## Calculated effective hole mass and band gap of crystals that contain tungsten

For 8 crystals that contain tungsten, the table gives effective hole mass and band gap. The values come from vdW-DF-C09 calculations that I run in SIESTA 5.4.2. The geometries are those relaxed with PBE+D3(BJ), a separate step with another method. The column with the mean atomic mass needs no calculation beyond the formula.

```
crystal   structure  mean atomic mass (u)  hole mass (mₑ)  band gap (eV)
W4Se7S         P3m1                   110             0.9          0.743
WMo3S8           Cm                    61             0.7          0.779
WMo3S8         Imm2                    61             0.7          0.758
WMoS4           R3m                    68             0.6          0.787
W2TeSe3       P-3m1                   122             1.3          0.384
WMo3S8         Pmm2                    61             0.7          0.738
WMoSe3S        P3m1                    91             0.9          0.477
WMo3SeS7       P3m1                    65             0.9          0.582
```

The band gap is largest for WMoS4, at 0.787 eV, and smallest for W2TeSe3, at 0.384 eV. I see a tendency for the effective hole mass to be smaller in crystals whose band gap is larger.

W4Se7S and WMo3S8 (Pmm2) go against this: W4Se7S has the larger band gap (0.743 eV against 0.738 eV), yet its effective hole mass is larger, 0.9 mₑ against 0.7 mₑ. Of the crystals in the table, 4 contain selenium. Their mean band gap is 0.546 eV, against 0.766 eV for the others.